With PET-OMAD-S in UPET 0.3.1, the mean nearest-neighbour distance, Debye temperature and minimum optical phonon frequency were calculated for 9 crystals that contain calcium. The results are listed in the table. The mean atomic mass was not calculated here. It is given by the chemical formula alone.

\begin{tabular}{lrrrrr}
\hline
crystal & structure & mean atomic mass (u) & mean nearest-neighbour distance (Å) & elastic Debye temperature (K) & min. optical phonon at Γ (cm⁻¹) \\
\hline
CaScGeH & P-6m2 & 39.7 & 2.36 & 338.6 & 94.10 \\
Ca4P2O & I4/mmm & 34.0 & 2.50 & 492.2 & 103.40 \\
Ca4As2O & I4/mmm & 46.6 & 2.55 & 409.7 & 103.49 \\
Ca2YPC & P4/mmm & 42.4 & 2.58 & 488.9 & -59.20 \\
CaPt5 & P6/mmm & 169.2 & 2.73 & 295.7 & 61.76 \\
Ca6Sb3Br2Cl & P31m & 66.8 & 2.92 & 167.4 & 52.73 \\
Ca6Bi3Br2Cl & P31m & 88.6 & 2.94 & 130.7 & 35.29 \\
Ca2AsI & R-3m & 70.5 & 3.00 & 236.8 & 58.92 \\
CaGe2Sn & P4/mmm & 76.0 & 3.09 & 238.9 & -60.55 \\
\hline
\end{tabular}

Crystals with a higher minimum optical phonon frequency mostly have a smaller mean nearest-neighbour distance. This is a tendency, not a strict rule. Against this tendency, the mean nearest-neighbour distance of Ca2AsI (3.00 Å) is larger than that of Ca2YPC (2.58 Å), although Ca2AsI has a higher minimum optical phonon frequency (58.92 cm⁻¹ against -59.20 cm⁻¹). The minimum optical phonon frequency ranges from -60.55 cm⁻¹ for CaGe2Sn to 103.49 cm⁻¹ for Ca4As2O. By convention, an imaginary phonon frequency is written here as a negative number. Any structure with such a frequency is taken to be unstable in this form. Whether each of these crystals can actually be made is not shown by such calculations. Some are known only on paper.